This file covers 11 crystals of space group Cc. Their mean nearest-neighbour distance, shear modulus and bulk modulus are results of calculations with SevenNet-0 in SevenNet, not measured values.

```
crystal	mean nearest-neighbour distance (Å)	shear modulus (GPa)	bulk modulus (GPa)
Li2SnTe3	2.738	6.45	18
InCuSeS	2.400	16.72	52
Ge3Sn3N8	1.910	52.81	121
Al2TeSeS	2.382	13.51	20
Ge2SiN4	1.793	105.35	204
Li2GeS3	2.282	12.12	27
GaIn2Sb3	2.762	12.94	37
AlInO3	1.838	37.65	85
GaIn2P3	2.449	28.31	62
TiSiP2O	1.936	14.33	32
AlGaTeSeS	2.392	12.98	19
```

In general, a higher shear modulus is accompanied by a higher bulk modulus, with some exceptions. One case that departs from this is Al2TeSeS, whose shear modulus of 13.51 GPa exceeds the 12.94 GPa of GaIn2Sb3, while its bulk modulus of 20 GPa is lower than the 37 GPa of GaIn2Sb3. Within the table, the shear modulus is highest for Ge2SiN4, at 105.35 GPa, and lowest for Li2SnTe3, at 6.45 GPa.